The longitudinal speed of sound and transverse speed of sound given below for 7 crystals of two elements were obtained from PBEsol+D3 calculations performed with SIESTA 5.4.2.

| crystal | structure | longitudinal speed of sound (km/s) | transverse speed of sound (km/s) |
|---|---|---|---|
| AlN | NiAs type | 11.216 | 6.9 |
| AlN | zinc blende | 10.498 | 6.0 |
| ZnO | rock salt | 6.737 | 3.5 |
| ZnO | wurtzite | 6.234 | 2.7 |
| ZnO | zinc blende | 5.189 | 1.8 |
| Li2S | Pnma | 6.933 | 4.1 |
| AlN | rock salt | 11.965 | 7.7 |

Without exception, the crystals appear in the same order whether they are sorted by transverse speed of sound or by longitudinal speed of sound.